## Table of films with (0001) faces with electron affinity, ionisation energy and minimum direct gap

The numbers below are calculated, not measured: electron affinity, ionisation energy and minimum direct gap for 6 films with (0001) faces, obtained with SCAN in VASP. The crystal structures were relaxed beforehand with r2SCAN, not with the method used for these values.

| crystal | crystal structure | film | electron affinity (eV) | ionisation energy (eV) | minimum direct gap (eV) |
|---|---|---|---|---|---|
| B6P(0001) | R-3m | 7.9 Å | 4.2 | 5.708 | 1.556 |
| Na3Sb(0001) | P6_3/mmc | 4.8 Å | 1.9 | 2.822 | 0.929 |
| Zr2HfS6(0001) | P-3m1 | 8.7 Å | 4.7 | 5.696 | 0.963 |
| Ga2O3(0001) | R-3c | 9.0 Å | 3.7 | 7.066 | 3.452 |
| GeO2(0001) | P3_221 | 5.7 Å | 5.9 | 8.459 | 2.563 |
| ScInO3(0001) | R-3 | 19.1 Å | 3.0 | 6.425 | 3.435 |

Of all the entries, Na3Sb(0001) has the smallest minimum direct gap (0.929 eV), while Ga2O3(0001) has the largest (3.452 eV). On the whole, minimum direct gap and ionisation energy rise together here. Where the minimum direct gap is larger, the ionisation energy is usually higher as well. For Ga2O3(0001) and GeO2(0001), the minimum direct gap is 3.452 eV and 2.563 eV, and the ionisation energy is 7.066 eV and 8.459 eV. Here the crystal with the larger minimum direct gap has the lower ionisation energy, against the tendency.